Using Quantum ESPRESSO with PBE, we calculated the density of states near the Fermi level and work function of 14 films with (100) faces. The table summarizes the values.

```
crystal          crystal structure                     film  DOS within 0.2 eV of the Fermi level (states/eV per atom)  work function (eV)
Ta3Nb2W5(100)                    –   8 Å, Nb at the surface                                                      1.067                3.90
TiNbO4(100)                   Cmmm                   10.0 Å                                                      0.451                4.72
CoMo2S4(100)                  C2/m                   11.3 Å                                                      0.626                3.83
AlCoNi3Si3(100)                  –   8 Å, Al at the surface                                                      0.653                4.48
TiPdSi2(100)                Pmn2_1                    5.9 Å                                                      0.691                4.58
VO2(100)                         –    9 Å, O at the surface                                                      0.409                5.81
Ni3Si2Ge(100)                    –   8 Å, Ge at the surface                                                      0.558                4.70
NiSi(100)                        –  10 Å, Si at the surface                                                      0.412                4.82
TiSi(100)                     Cmmm                   10.9 Å                                                      0.681                3.87
ScTaRu2Si2(100)             Pmn2_1                    8.0 Å                                                      0.752                4.35
HfCo2Si2(100)               I4/mmm                    7.5 Å                                                      0.985                4.58
TiAl3(100)                  I4/mmm                    9.6 Å                                                      0.720                4.34
TiVGe2(100)                   Immm                    7.1 Å                                                      1.076                4.06
CoNi3Si4(100)                    –   8 Å, Si at the surface                                                      0.482                5.02
```

In most cases, a higher density of states near the Fermi level goes together with a smaller work function. Compare HfCo2Si2(100) and CoMo2S4(100): the density of states near the Fermi level is higher for HfCo2Si2(100) (0.985 states/eV per atom as opposed to 0.626 states/eV per atom), yet the work function of HfCo2Si2(100) is larger, at 4.58 eV against 3.83 eV. In the comparison of ScTaRu2Si2(100) with TiSi(100), the tendency is broken as well. The density of states near the Fermi level is 0.752 states/eV per atom for ScTaRu2Si2(100) and 0.681 states/eV per atom for TiSi(100), so ScTaRu2Si2(100) has the higher density of states near the Fermi level. The work function of ScTaRu2Si2(100) is still larger, with 4.35 eV against 3.87 eV. The largest work function in the table belongs to VO2(100) (5.81 eV), and the smallest belongs to CoMo2S4(100) (3.83 eV).